## Crystals of space group Cm: volume per atom, Debye temperature and shear modulus

The table below lists volume per atom, Debye temperature and shear modulus for 13 crystals of space group Cm, calculated with MACE-MPA-0 in MACE 0.3.16.

| crystal | volume per atom (Å³) | elastic Debye temperature (K) | shear modulus (GPa) |
|---|---|---|---|
| Si2Ge2SN4O | 13.57 | 621 | 75 |
| Sc2SiGeO7 | 12.35 | 580 | 60 |
| Al4Ni3 | 13.06 | 445 | 51 |
| HfTi2WO8 | 13.56 | 374 | 42 |
| Zr3GeSn2 | 21.92 | 256 | 34 |
| Zn3CdO4 | 13.46 | 330 | 31 |
| Zn3Be3TeSe5 | 21.53 | 304 | 31 |
| Al5CoNi | 13.82 | 374 | 31 |
| Zn4Cd2TeSe2S3 | 24.75 | 231 | 20 |
| Mg4Zn3HgTe6Se2 | 31.29 | 192 | 16 |
| Ge2Sn2TeSe3 | 27.30 | 167 | 13 |
| CuSn5O6 | 19.84 | 168 | 10 |
| Ca5MgSe6 | 34.56 | 149 | 6 |

As a tendency, the crystals whose Debye temperature is higher also show a higher shear modulus. One departure from this concerns Zn3CdO4 and Zr3GeSn2. Although the Debye temperature of Zn3CdO4 is higher, at 330 K against 256 K, its shear modulus is lower, at 31 GPa against 34 GPa. A mean shear modulus of 17 GPa is found for the 5 crystals that contain selenium, and one of 42 GPa for the others. Among these crystals the shear modulus is highest for Si2Ge2SN4O (75 GPa) and lowest for Ca5MgSe6 (6 GPa).